Substitution energy and change in volume per atom across a set of point defects in crystals that contain bismuth

I ran r2SCAN calculations in VASP for 17 point defects in crystals that contain bismuth, and the table gives the resulting substitution energy and change in volume per atom.

```
crystal,crystal structure,defect,substitution energy (eV),change in volume (%)
Bi2TeO2,I4/mmm,"As-doped, cell of 25 atoms",1.65,-0.8
Al4Bi2O9,Pbam,"Pb-doped, cell of 30 atoms",1.58,-0.1
BiFeO3,R3c,"Co-doped, cell of 30 atoms",1.52,-0.6
ScBiO3,R3c,"Zr-doped, cell of 30 atoms",1.51,1.3
CaMg2Bi2,P-3m1,"In-doped, cell of 30 atoms",1.42,1.1
Nb6BiSb,Pm-3,"In-doped, cell of 32 atoms",1.26,0.3
Nb3Bi,Pm-3n,"Cd-doped, cell of 32 atoms",1.13,-0.3
Cs2AgBiBr6,Fm-3m,"Sb-doped, cell of 40 atoms",0.60,-0.7
Ga2InBi2Sb,P3m1,"Pb-doped, cell of 24 atoms",0.60,3.2
BaAgBi,P6_3/mmc,"Sr-doped, cell of 24 atoms",0.28,-1.2
Ba2TaBiO6,R-3,"Sb-doped, cell of 40 atoms",-0.04,0.1
AuSnBi,P3m1,"Sb-doped, cell of 27 atoms",-0.05,-0.2
Ba4Bi3,I-43d,"Sb-doped, cell of 28 atoms",-0.26,-0.4
BiSeI,Pnma,"Br-doped, cell of 24 atoms",-0.35,-1.0
YPtBi,half-Heusler,"Sb-doped, cell of 24 atoms",-0.58,-0.7
Na3BiO4,P2/c,"Ge-doped, cell of 32 atoms",-0.86,-2.6
Bi2SeO2,I4/mmm,"Ta-doped, cell of 25 atoms",-2.50,4.7
```

Plotting the change in volume per atom against the substitution energy for these crystals gave no clear pattern. The lowest substitution energy belonged to Ta-doped Bi2SeO2 (−2.50 eV) and the highest substitution energy to As-doped Bi2TeO2 (1.65 eV).

Defect energies were computed for neutral defects, with atoms exchanged with the pure elements.